Point defects in crystals that contain sulfur: substitution energy and maximum gap near the Fermi level

We calculated the substitution energy and maximum gap near the Fermi level of 10 point defects in crystals that contain sulfur with r2SCAN, using GPAW, and collected the results in the table.

\begin{tabular}{lrrrr}
\hline
crystal & crystal structure & defect & substitution energy (eV) & max. gap near the Fermi level (eV) \\
\hline
CuInS2 & I-42d & Fe-doped, cell of 32 atoms & 0.6 & 0.275 \\
Pb5Se4S & R-3m & Sb-doped, cell of 30 atoms & 1.8 & 0.413 \\
ZnHgS2 & P3m1 & Ga-doped, cell of 36 atoms & 1.3 & 0.722 \\
MgZn5Te3S3 & P3m1 & I-doped, cell of 36 atoms & 1.8 & 0.920 \\
MnS & R-3m & Sb-doped, cell of 28 atoms & 3.7 & 0.941 \\
KS & P-62m & Se-doped, cell of 36 atoms & 0.1 & 1.718 \\
MgZn2CdS4 & P3m1 & In-doped, cell of 32 atoms & 1.3 & 1.978 \\
SiS2 & I-42d & Ni-doped, cell of 24 atoms & 3.0 & 2.331 \\
ZnS & R3m & Br-doped, cell of 30 atoms & 2.5 & 2.484 \\
NaYS2 & R-3m & Sr-doped, cell of 28 atoms & -0.8 & 2.596 \\
\hline
\end{tabular}

There is no clear tendency between substitution energy and maximum gap near the Fermi level among these crystals. The largest maximum gap near the Fermi level in the table belongs to Sr-doped NaYS2 (2.596 eV), the smallest to Fe-doped CuInS2 (0.275 eV). The defect energies are for neutral defects, with atoms exchanged with the pure elements.